**Crystals that contain tungsten and their calculated mean nearest-neighbour distance and minimum optical phonon frequency**

The following values are calculated, not measured: mean nearest-neighbour distance and minimum optical phonon frequency for 8 crystals that contain tungsten, obtained with PBE in the unnamed code.

```
crystal   structure  mean nearest-neighbour distance (Å)  min. optical phonon at Γ (cm⁻¹)
WMoO6        P4/mmm                               1.9102                             −408
ZrWO5          I4mm                               1.8792                             −164
TaWS8          P422                               2.3053                             −116
Na2WO4         Cmcm                               1.9480                               34
Nb2W3          Fmmm                               2.7629                               66
TiW5N6        P-31m                               2.1753                              104
HfAlWC          R3m                               2.3308                              122
WMoSi3Ge       Amm2                               2.6218                              148
```

Crystals with a larger mean nearest-neighbour distance tend to have a higher minimum optical phonon frequency as well, although the trend is not strict. Compare Nb2W3 with HfAlWC. The mean nearest-neighbour distance is 2.7629 Å for Nb2W3 and 2.3308 Å for HfAlWC, so it is larger for Nb2W3, yet the minimum optical phonon frequency of Nb2W3, 66 cm⁻¹, is lower than the 122 cm⁻¹ of HfAlWC. The minimum optical phonon frequency ranges from −408 cm⁻¹ for WMoO6 to 148 cm⁻¹ for WMoSi3Ge.

For clarity, a negative value in the frequency column should be read as an imaginary frequency, which means the structure is not stable as given.